I calculated the ionisation energy, band gap, electron affinity and surface energy of 13 films that contain oxygen with r2SCAN, using GPAW 26.7.0, and collected the results in the following table.

```
crystal         crystal structure    film  ionisation energy (eV)  band gap (eV)  electron affinity (eV)  surface energy (J/m²)
PdAs2O6(11-20)              P-31m   7.3 Å                    6.77            0.4                    6.39                  0.953
Ta2O5(001)                   C2/c  10.7 Å                    8.72            3.3                    5.39                  1.757
Sr2PdO3(010)                 Immm   7.9 Å                    3.39            0.4                    2.99                  1.230
Na3BiO4(100)                I-42m  10.5 Å                    6.12            1.3                    4.77                  0.787
Al4GeO8(001)                 C2/m   7.6 Å                    6.87            2.5                    4.33                  1.529
PbSO3(010)                 P2_1/m   5.4 Å                    6.37            3.7                    2.64                  0.339
MgGeO2(001)                  Pnma  15.1 Å                    5.44            1.8                    3.63                  0.524
NaSbO2(001)                  C2/c  10.9 Å                    4.93            2.0                    2.89                  0.452
SiO2(110)                  rutile   8.9 Å                    8.07            4.5                    3.56                  1.490
AlInO3(10-10)            P6_3/mmc  11.4 Å                    5.73            1.9                    3.86                  1.183
SiGeO4(001)                  P2_1   7.0 Å                    8.38            3.6                    4.80                  1.763
BaWO4(001)                 I4_1/a   9.4 Å                    7.25            5.0                    2.27                  0.451
HfSnO4(010)                  Pnc2   9.8 Å                    7.93            3.0                    4.96                  2.144
```

When the crystals were compared, those with a higher ionisation energy mostly also had a larger band gap. PdAs2O6(11-20) and NaSbO2(001) went against this. With 6.77 eV, PdAs2O6(11-20) had a higher ionisation energy than NaSbO2(001), which had 4.93 eV. Even so, the band gap of PdAs2O6(11-20), 0.4 eV, was smaller than that of NaSbO2(001), 2.0 eV. PdAs2O6(11-20) and Al4GeO8(001) had almost the same ionisation energy (6.77 eV and 6.87 eV), but their band gap differed clearly, at 0.4 eV and 2.5 eV.